**Elastic constant C13 and mean nearest-neighbour distance of crystals of space group R3m**

Here are 10 crystals of space group R3m together with their elastic constant C13 and mean nearest-neighbour distance. These values are calculated, not measured: the method is PBE, and the program is the unnamed code.

```
crystal      C13 (GPa)  mean nearest-neighbour distance (Å)
ZnCdO2              79                               2.0430
Al4P3N              51                               2.2006
GeSnC2              51                               2.0421
Ga4P3N              42                               2.2275
In4P3N              38                               2.4301
Zn4Cd3HgSe8         32                               2.5339
In2AsP              29                               2.6073
MnCdTe2             25                               2.7707
AlInBiAs            22                               2.6076
Sn4Se3S5            15                               2.6394
```

As a rule, a higher elastic constant C13 tends to come with a smaller mean nearest-neighbour distance in this table, though not in every case. A departure from this is found for ZnCdO2 and GeSnC2. Although the elastic constant C13 of ZnCdO2 is higher (79 GPa versus 51 GPa), its mean nearest-neighbour distance is larger (2.0430 Å versus 2.0421 Å). Now follow one element down its group in the periodic table: Al4P3N 51 GPa, Ga4P3N 42 GPa, In4P3N 38 GPa. The elastic constant C13 falls at each step. Reading down the elastic constant C13 column, ZnCdO2 has the highest value at 79 GPa, and Sn4Se3S5 has the lowest at 15 GPa.